Here we compare 7 crystals of space group F-43m. We calculate their Poisson's ratio, elastic constant C44, Young's modulus and minimum optical phonon frequency with MACE-MPA-0, using MACE.

```json
[
  {"crystal": "InNiCu2", "Poisson's ratio": 0.406, "C44 (GPa)": 73.62, "Young's modulus (GPa)": 71.1, "min. optical phonon at Γ (cm⁻¹)": 132.2},
  {"crystal": "MgIn4CdO8", "Poisson's ratio": 0.323, "C44 (GPa)": 64.44, "Young's modulus (GPa)": 133.1, "min. optical phonon at Γ (cm⁻¹)": 77.1},
  {"crystal": "MgGa4CdO8", "Poisson's ratio": 0.323, "C44 (GPa)": 92.37, "Young's modulus (GPa)": 164.4, "min. optical phonon at Γ (cm⁻¹)": 121.0},
  {"crystal": "CaGa5", "Poisson's ratio": 0.413, "C44 (GPa)": 5.12, "Young's modulus (GPa)": 21.1, "min. optical phonon at Γ (cm⁻¹)": 57.5},
  {"crystal": "MgAl4CdO8", "Poisson's ratio": 0.314, "C44 (GPa)": 112.24, "Young's modulus (GPa)": 195.4, "min. optical phonon at Γ (cm⁻¹)": 159.0},
  {"crystal": "TiNi4SiO8", "Poisson's ratio": 0.311, "C44 (GPa)": 72.30, "Young's modulus (GPa)": 197.4, "min. optical phonon at Γ (cm⁻¹)": 139.2},
  {"crystal": "ZrNi4Cu", "Poisson's ratio": 0.304, "C44 (GPa)": 93.09, "Young's modulus (GPa)": 213.7, "min. optical phonon at Γ (cm⁻¹)": 107.3}
]
```

The Poisson's ratio is highest for CaGa5 and lowest for ZrNi4Cu: 0.413 against 0.304. Where the Poisson's ratio is higher, the Young's modulus tends to be lower. If we take the 4 crystals that contain oxygen, their Poisson's ratio averages 0.318. The rest average 0.374.